The table lists electron affinity and mean nearest-neighbour distance for 12 films that contain oxygen. All values were obtained from PBEsol calculations in Quantum ESPRESSO 7.5.

```
crystal	crystal structure	film	electron affinity (eV)	mean nearest-neighbour distance (Å)
CaSnO3(0001)	R-3	5.1 Å	1.2	2.099
Ba2LaTaO6(010)	C2/m	6.1 Å	2.3	2.127
PbSO3(001)	Pnma	6.8 Å	2.7	1.728
AlCuO2(11-20)	P6_3/mmc	5.7 Å	3.2	1.809
HfO2(100)	rutile	12.0 Å	3.6	2.022
AlInO3(100)	C2/m	18.9 Å	4.1	1.847
MnSeO3(100)	Pnma	6.0 Å	4.3	1.795
SiO2(0001)	–	9 Å, O at the surface	4.7	1.593
Zn2SO(110)	P4/mmm	9.5 Å	4.9	2.177
TiO2(100)	rutile	9.2 Å	5.3	1.845
TaNO(100)	P2_1/c	4.9 Å	5.5	1.954
SnO2(100)	P4_2/mnm	9.5 Å	6.5	2.037
```

The largest electron affinity in the table belongs to SnO2(100) (6.5 eV), the smallest to CaSnO3(0001) (1.2 eV). No clear relation between electron affinity and mean nearest-neighbour distance is apparent in this table.